## Crystals of space group P2_1/m that contain germanium: formation energy, lattice parameter b and volume per atom

This table collects calculated formation energy, lattice parameter b and volume per atom for 13 crystals of space group P2_1/m that contain germanium, obtained with SevenNet-0 in SevenNet.

```
crystal     formation energy (eV/atom)  b (Å)  volume per atom (Å³)
Si2GeN4                        -0.8030   2.98                11.258
Ge2SiN4                        -0.4548   3.04                11.944
NiRuSiGe                       -0.4494   3.17                13.772
Pd2SiGe                        -0.5056   3.41                15.755
NiPdGe2                        -0.3942   3.49                15.063
Ni2SiGe                        -0.3994   3.50                12.894
Pt4Si3Ge                       -0.6420   3.58                15.843
NiPtGe2                        -0.4160   3.59                15.169
Pt2SiGe                        -0.5954   3.65                16.278
Si2GeP4                         0.0386   3.74                22.444
NiPd2IrGe2                     -0.4309   3.85                14.858
Si3Ge                          -0.0011   3.88                21.285
GeSn2Te2Se                     -0.2808   4.34                30.149
```

As a tendency, the lattice parameter b increases with the volume per atom, so crystals with a larger volume per atom mostly show a larger lattice parameter b. Compared with NiPd2IrGe2, Pt4Si3Ge has a larger volume per atom (15.843 Å³ against 14.858 Å³) but a smaller lattice parameter b (3.58 Å against 3.85 Å), which runs against the trend. The tendency also fails for Pd2SiGe and Ni2SiGe. Although Pd2SiGe has the larger volume per atom, 15.755 Å³ against 12.894 Å³ for Ni2SiGe, its lattice parameter b of 3.41 Å is smaller than that of Ni2SiGe, which is 3.50 Å. The lattice parameter b of GeSn2Te2Se, 4.34 Å, is the largest value in the table, and that of Si2GeN4, 2.98 Å, is the smallest. The lattice parameter b does not change in one direction along the series Ni2SiGe 3.50 Å, Pd2SiGe 3.41 Å, Pt2SiGe 3.65 Å, although only one element moves down its group. The 9 crystals that contain silicon have a mean lattice parameter b of 3.44 Å, while the others have one of 3.82 Å.